This section reports the effective electron mass and effective hole mass of 13 crystals of three elements. The values were computed at the r2SCAN level using VASP. The column of mean atomic masses is derived from the formula, not from the calculations.

\begin{tabular}{lrrrr}
\hline
crystal & structure & mean atomic mass (u) & electron mass (mₑ) & hole mass (mₑ) \\
\hline
Cs4Au6S5 & P31m & 124.92 & 0.70 & 2.6 \\
MgGa2O4 & Imma & 32.54 & 0.28 & 1.0 \\
In4TeS3 & C2/m & 85.38 & 0.37 & 0.6 \\
KTaS3 & R3m & 63.25 & 0.47 & 0.7 \\
ScBiO3 & R3m & 60.39 & 0.34 & 2.5 \\
TlAgTe & Cmcm & 146.62 & 0.13 & 0.4 \\
Mg2PN3 & Cmc2\_1 & 20.27 & 0.40 & 1.2 \\
SrHfO3 & P6\_3/mmc & 62.82 & 0.58 & 1.6 \\
HfGe3O8 & Cmmm & 43.70 & 0.31 & 1.6 \\
AlIn2N3 & P3m1 & 49.77 & 0.12 & 0.4 \\
Zn2CdO3 & R3 & 48.53 & 0.13 & 0.4 \\
Al2Ga3N5 & R3m & 33.32 & 0.23 & 0.6 \\
Mg2ZnO3 & P3m1 & 27.00 & 0.33 & 1.1 \\
\hline
\end{tabular}

Crystals with a larger effective hole mass tend to have a larger effective electron mass as well. The tendency does not hold for HfGe3O8 and KTaS3: HfGe3O8 has the larger effective hole mass, 1.6 mₑ against 0.7 mₑ, but a smaller effective electron mass, 0.31 mₑ against 0.47 mₑ. The effective electron mass ranges from 0.12 mₑ for AlIn2N3 to 0.70 mₑ for Cs4Au6S5.